We calculated the degree of spin polarisation near the Fermi level, density of states near the Fermi level and maximum atomic spin moment of 11 crystals that contain cobalt with BLYP, using Quantum ESPRESSO, and list them in the table. All structures had been relaxed with PBEsol before the properties were calculated with a different method. Only the mean atomic mass is not a calculated result. It is obtained from the formula.

\begin{tabular}{lrrrrr}
\hline
crystal & structure & degree of spin polarisation (\%) & DOS within 0.2 eV of the Fermi level (states/eV per atom) & max. spin moment of an atom (μB) & mean atomic mass (u) \\
\hline
ScMnCo & Imma & 4 & 0.91 & 0.900 & 52.9 \\
CoNiSb2O6 & P4mm & 17 & 0.42 & 0.699 & 45.7 \\
ZnCo & P6/mmm & 40 & 0.68 & 1.338 & 62.2 \\
FeCoCuPd & Pmmm & 64 & 0.81 & 2.916 & 71.2 \\
Fe3CoB4 & Pm & 74 & 0.70 & 1.205 & 33.7 \\
Mg2Fe3Co3C2 & P4mm & 70 & 0.68 & 1.359 & 41.7 \\
CoNiBi2O6 & P4mm & 37 & 0.39 & 0.734 & 63.2 \\
Al2CoNi & P4/mmm & 5 & 0.57 & 0.436 & 42.9 \\
GaCo3Ge2 & P6/mmm & 30 & 0.86 & 0.164 & 65.3 \\
Al3CoNiRh & P4mm & 11 & 0.45 & 0.420 & 50.2 \\
Co3Cu & P-6m2 & 68 & 0.96 & 1.650 & 60.1 \\
\hline
\end{tabular}

Crystals with a larger maximum atomic spin moment tend to have a higher degree of spin polarisation near the Fermi level as well. ScMnCo and GaCo3Ge2 provide a counterexample. The maximum atomic spin moment of ScMnCo is larger (0.900 μB against 0.164 μB), but the degree of spin polarisation near the Fermi level of ScMnCo is lower (4 % against 30 %). ZnCo and Mg2Fe3Co3C2 have nearly the same maximum atomic spin moment, 1.338 μB and 1.359 μB, but clearly different degrees of spin polarisation near the Fermi level, 40 % and 70 %. A mean degree of spin polarisation near the Fermi level of 69 % belongs to the 3 crystals that contain iron, and one of 26 % to all the others.